## Maximum atomic spin moment, maximum gap near the Fermi level and defect formation energy of point defects in crystals that contain manganese

For 11 point defects in crystals that contain manganese, we calculated the maximum atomic spin moment, maximum gap near the Fermi level and defect formation energy with PBEsol as implemented in VASP.

| crystal | crystal structure | defect | max. spin moment of an atom (μB) | max. gap near the Fermi level (eV) | defect formation energy (eV) |
|---|---|---|---|---|---|
| CsMnCl3 | R3m | Cs vacancy (site 3 of 3), cell of 29 atoms | 4.320 | 1.3 | 3.9 |
| NaMnCl3 | R-3 | Cl vacancy, cell of 29 atoms | 4.392 | 1.5 | 3.6 |
| MnRh2O4 | spinel | Rh-on-Mn antisite, cell of 28 atoms | 4.146 | 0.2 | 3.2 |
| MnCdTe2 | Cm | Te vacancy (next to 1 Cd and 3 Mn), cell of 31 atoms | 4.215 | 0.8 | 3.1 |
| Ca6MnN5 | P6_3/mcm | Ca interstitial, cell of 25 atoms | 2.031 | 0.4 | 2.5 |
| MnGeO3 | R-3 | O interstitial, cell of 41 atoms | 4.390 | 1.0 | 2.1 |
| MnO | R-3m | Li interstitial, cell of 29 atoms | 4.206 | 0.6 | 1.5 |
| MnTe | Cmc2_1 | N interstitial, cell of 33 atoms | 4.067 | 0.5 | 0.0 |
| Ti2MnSnO6 | R3 | Mn-on-Sn antisite, cell of 40 atoms | 4.410 | 1.0 | -0.3 |
| MnGeP2Se6 | – | Ge-on-P antisite, sheet, cell of 30 atoms | 3.980 | 0.4 | -0.4 |
| MnZnAl4Te8 | C2 | Li interstitial, cell of 29 atoms | 3.891 | 0.4 | -0.7 |

Across the table, the maximum gap near the Fermi level spans from 0.2 eV for the Rh-on-Mn antisite in MnRh2O4 up to 1.5 eV for the Cl vacancy in NaMnCl3. On the whole, the maximum atomic spin moment and the maximum gap near the Fermi level rise together, with a larger maximum atomic spin moment mostly matching a larger maximum gap near the Fermi level.

The tendency does not hold for the Rh-on-Mn antisite in MnRh2O4 and the Ca interstitial in Ca6MnN5. Although the Rh-on-Mn antisite in MnRh2O4 has a larger maximum atomic spin moment, 4.146 μB compared with 2.031 μB, its maximum gap near the Fermi level of 0.2 eV is smaller than the 0.4 eV of the Ca interstitial in Ca6MnN5. With maximum atomic spin moment values of 4.146 μB and 4.215 μB, the Rh-on-Mn antisite in MnRh2O4 and the Te vacancy in MnCdTe2 are close in maximum atomic spin moment. Their maximum gap near the Fermi level values, 0.2 eV and 0.8 eV, are clearly apart. We consider neutral defects only. Their energies are computed for atoms exchanged with the pure elements.